# A survey of volume per atom and density in crystals of space group P6/mmm

For 9 crystals of space group P6/mmm, the volume per atom and density were calculated with LDA, using CP2K. The results are collected in the table that follows. The mean atomic mass is included for reference. It depends only on the formula and not on any calculation.

| crystal | mean atomic mass (u) | volume per atom (Å³) | density (g/cm³) |
|---|---|---|---|
| KMg9Co2 | 31.3 | 22.99 | 2.262 |
| KAl9Co2 | 33.3 | 16.78 | 3.298 |
| Ti | 47.9 | 15.94 | 4.988 |
| Mg2Bi | 85.9 | 25.46 | 5.601 |
| KZn9Co2 | 62.1 | 16.21 | 6.361 |
| YGa2 | 76.1 | 19.52 | 6.474 |
| LaGa2 | 92.8 | 22.55 | 6.832 |
| LaZn5 | 77.6 | 16.91 | 7.622 |
| LaNi3Cu2 | 73.7 | 13.80 | 8.868 |

Of all the entries, LaNi3Cu2 shows the highest density and KMg9Co2 the lowest: 8.868 g/cm³ against 2.262 g/cm³. Broadly speaking, density and mean atomic mass increase together in this table. One departure from the rule concerns LaNi3Cu2 and Mg2Bi. Although LaNi3Cu2 has the higher density (8.868 g/cm³, compared with 5.601 g/cm³), its mean atomic mass of 73.7 u is lower than the 85.9 u of Mg2Bi. Although the atoms of Mg2Bi are heavier, it is the less dense of the two because they take up more room, with a volume per atom of 25.46 Å³ against 13.80 Å³ for LaNi3Cu2. A mean density of 7.774 g/cm³ is found for the 3 entries that contain lanthanum, compared with 4.831 g/cm³ for the rest.